Crystals of space group R3 and their calculated elastic constant C33 and elastic constant C11

In the table below are the elastic constant C33 and elastic constant C11 of 8 crystals of space group R3. These values were not taken from elsewhere but calculated by us with SevenNet-l3i5 in SevenNet 0.13.0.

| crystal | C33 (GPa) | C11 (GPa) |
|---|---|---|
| Al2Cu3S6 | 92 | 66.4 |
| ScTiBi2O6 | 61 | 123.9 |
| ScAlGaInS6 | 131 | 130.1 |
| MgZn3Cd2O6 | 162 | 152.2 |
| Sc2RuBiO6 | 160 | 220.0 |
| Fe2BiSbO6 | 136 | 222.0 |
| Ru4Si3Ge | 256 | 233.4 |
| ZrTiZn2O6 | 183 | 257.4 |

Among these crystals, Ru4Si3Ge has the highest elastic constant C33, at 256 GPa, while ScTiBi2O6 has the lowest, at 61 GPa. Looking across the table, the elastic constant C33 and the elastic constant C11 mostly move together, so that a higher elastic constant C33 usually comes with a higher elastic constant C11. Against this trend, MgZn3Cd2O6 combines a higher elastic constant C33 than Fe2BiSbO6 (162 GPa versus 136 GPa) with an elastic constant C11 that is lower (152.2 GPa versus 222.0 GPa).